Listed below are the mean nearest-neighbour distance, Fermi velocity and band gap of 7 crystals with the fluorite structure. All values were calculated at the WC level, with GPAW 26.7.0 used throughout.

| crystal | mean nearest-neighbour distance (Å) | mean Fermi velocity (×10⁵ m/s) | band gap (eV) |
|---|---|---|---|
| ZrS2 | 2.68 | 3.4 | 0.0 |
| LuH2 | 2.15 | 7.2 | 0.0 |
| LaH2 | 2.42 | 5.1 | 0.0 |
| CrSi2 | 2.43 | 3.9 | 0.0 |
| ScH2 | 2.04 | 5.6 | 0.0 |
| CoSi2 | 2.31 | 7.5 | 0.0 |
| ZrSe2 | 2.82 | 3.6 | 0.0 |

The largest mean nearest-neighbour distance in the table is found for ZrSe2 (2.82 Å), and the smallest for ScH2 (2.04 Å). A larger mean nearest-neighbour distance is, in most cases, accompanied by a lower Fermi velocity. CoSi2 goes against this: its mean nearest-neighbour distance is larger than that of ScH2 (2.31 Å against 2.04 Å), yet its Fermi velocity is higher (7.5 ×10⁵ m/s against 5.6 ×10⁵ m/s).